Films with (110) faces: work function, maximum atomic spin moment and density of states near the Fermi level

We used VASP with r2SCAN+rVV10 to calculate the work function, maximum atomic spin moment and density of states near the Fermi level of 6 films with (110) faces. The table shows the values. We took the structures from earlier relaxations with PBE.

| crystal | crystal structure | film | work function (eV) | max. spin moment of an atom (μB) | DOS within 0.2 eV of the Fermi level (states/eV per atom) |
|---|---|---|---|---|---|
| HfCoSi(110) | half-Heusler | 10.2 Å | 3.98 | 0.65 | 0.726 |
| Fe3Co(110) | Fm-3m | 8.0 Å | 4.96 | 2.95 | 0.602 |
| MnFeNi4Si2(110) | – | 8 Å, Fe at the surface | 4.79 | 3.67 | 0.637 |
| MnNi2Si(110) | – | 8 Å, Mn at the surface | 4.74 | 4.09 | 0.586 |
| MnPtSb(110) | half-Heusler | 8.8 Å | 4.65 | 4.21 | 0.417 |
| Mn3Pt5Re2Sb5(110) | – | 11 Å, Re at the surface | 4.91 | 4.22 | 0.486 |

The density of states near the Fermi level tends to be lower in crystals whose maximum atomic spin moment is larger. For MnFeNi4Si2(110) and Fe3Co(110) the order is not as expected. MnFeNi4Si2(110) has a larger maximum atomic spin moment (3.67 μB against 2.95 μB) and a higher density of states near the Fermi level (0.637 states/eV per atom against 0.602 states/eV per atom). Mn3Pt5Re2Sb5(110) has the largest maximum atomic spin moment, at 4.22 μB, and HfCoSi(110) the smallest, at 0.65 μB.